Listed are 14 crystals of space group P4mm with their maximum zone-centre phonon frequency without LO shift, minimum optical phonon frequency, formation energy and volume per atom, all calculated with PBE+D3(BJ) as implemented in VASP.

| crystal | max. phonon at Γ, no LO shift (cm⁻¹) | min. optical phonon at Γ (cm⁻¹) | formation energy (eV/atom) | volume per atom (Å³) |
|---|---|---|---|---|
| AlBiO3 | 674.1 | 38.12 | -2.18 | 11.81 |
| MgGeO2 | 646.7 | 90.23 | -1.69 | 14.77 |
| MgSn3O4 | 628.1 | 36.28 | -1.59 | 17.17 |
| LuScCl2O2 | 590.2 | 53.66 | -3.09 | 15.99 |
| LuScBr2O2 | 581.7 | 36.17 | -3.00 | 18.56 |
| MgPbO2 | 551.7 | 180.21 | -1.69 | 16.78 |
| ZnSn3O4 | 543.7 | 32.49 | -1.26 | 17.19 |
| SrZrI2O2 | 489.6 | -33.29 | -2.56 | 23.14 |
| CaSnO2 | 451.2 | 162.30 | -2.06 | 17.13 |
| Bi2IBrO2 | 441.3 | 55.45 | -1.25 | 22.69 |
| Li2ICl | 355.2 | 114.40 | -1.66 | 22.33 |
| AuSbS2 | 319.0 | 58.41 | -0.08 | 21.53 |
| In2SbAs | 159.9 | 44.31 | 0.02 | 25.58 |
| In2BiSb | 132.6 | 45.52 | 0.00 | 28.49 |

In2SbAs has the highest formation energy in the table (0.02 eV/atom), and LuScCl2O2 has the lowest formation energy (-3.09 eV/atom). As a rule, though not strictly, the maximum zone-centre phonon frequency without LO shift falls as the formation energy rises in this table. MgSn3O4 and SrZrI2O2 go against this tendency: MgSn3O4 has the higher formation energy (-1.59 eV/atom against -2.56 eV/atom), yet its maximum zone-centre phonon frequency without LO shift is higher (628.1 cm⁻¹ against 489.6 cm⁻¹). Where the phonon table shows a negative frequency, the frequency is imaginary. This indicates that the crystal is not stable in the listed structure.